### Crystals of space group R-3c: band gap and mean nearest-neighbour distance

For 9 crystals of space group R-3c, the band gap and mean nearest-neighbour distance were calculated in Quantum ESPRESSO with PBEsol. The results are tabulated here. Expect band gaps from PBEsol to be smaller than measured gaps as a rule.

| crystal | band gap (eV) | mean nearest-neighbour distance (Å) |
|---|---|---|
| Ag2I3 | 0.000 | 2.911 |
| TaAl5 | 0.000 | 2.736 |
| Al5Co | 0.000 | 2.675 |
| Al5Rh | 0.000 | 2.700 |
| Al5Ir | 0.000 | 2.681 |
| GaBr3 | 0.775 | 2.555 |
| Ca4PtO6 | 2.425 | 2.151 |
| LaInO3 | 2.975 | 2.183 |
| MgCO3 | 5.003 | 1.453 |

- In most cases, the band gap is smaller where the mean nearest-neighbour distance is larger.
- LaInO3 has a larger mean nearest-neighbour distance than Ca4PtO6 (2.183 Å against 2.151 Å). Its band gap is nevertheless larger: 2.975 eV against 2.425 eV.
- Of all entries, Ag2I3 shows the largest mean nearest-neighbour distance (2.911 Å) and MgCO3 the smallest mean nearest-neighbour distance (1.453 Å).